### Crystals that contain indium: shear modulus and longitudinal speed of sound

Below you find the shear modulus and longitudinal speed of sound of 16 crystals that contain indium. None of these values were measured. They were calculated with PET-OMAD-S in UPET 0.3.1.

```
crystal	shear modulus (GPa)	longitudinal speed of sound (km/s)
InBO3 (R-3c)	74	6.9
GaInN2 (Pmc2_1)	72	6.1
Sc3GaIn4N8 (P3m1)	51	6.1
AlIn7N8 (Pm)	55	5.7
Al3Ga2InAs3P3 (P1)	36	5.4
Al2InNi3 (P-3m1)	53	5.4
Al3Ga2InAs4P2 (P1)	35	5.2
ScInS2 (P6_3/mmc)	31	4.7
Ca4InAuN2 (Amm2)	26	4.1
In4SbAs3 (P-43m)	25	3.9
GaInS2 (Pmn2_1)	22	3.6
In3CuSb2Se2 (P-4m2)	18	3.5
InAu2Pd (P3m1)	25	3.3
LiIn2BiS2 (I-4m2)	12	3.1
Cs2InTlCl6 (P4/mmm)	9	2.9
In2HgTe4 (I-42m)	14	2.7
```

The shear modulus and the longitudinal speed of sound tend to move together. Where the shear modulus is higher, the longitudinal speed of sound is usually higher too. A few crystals may not follow this. Not every crystal follows this trend. Compare AlIn7N8 with Sc3GaIn4N8. AlIn7N8 has the higher shear modulus of the two, 55 GPa against 51 GPa. Yet its longitudinal speed of sound is lower, 5.7 km/s against 6.1 km/s. Let us start with the longitudinal speed of sound. InBO3 has the highest longitudinal speed of sound in the table, at 6.9 km/s. In2HgTe4 has the lowest, at 2.7 km/s. Some crystals contain nitrogen. There are 4 of them. On average, their longitudinal speed of sound is 5.5 km/s. For the others, the average is 4.2 km/s.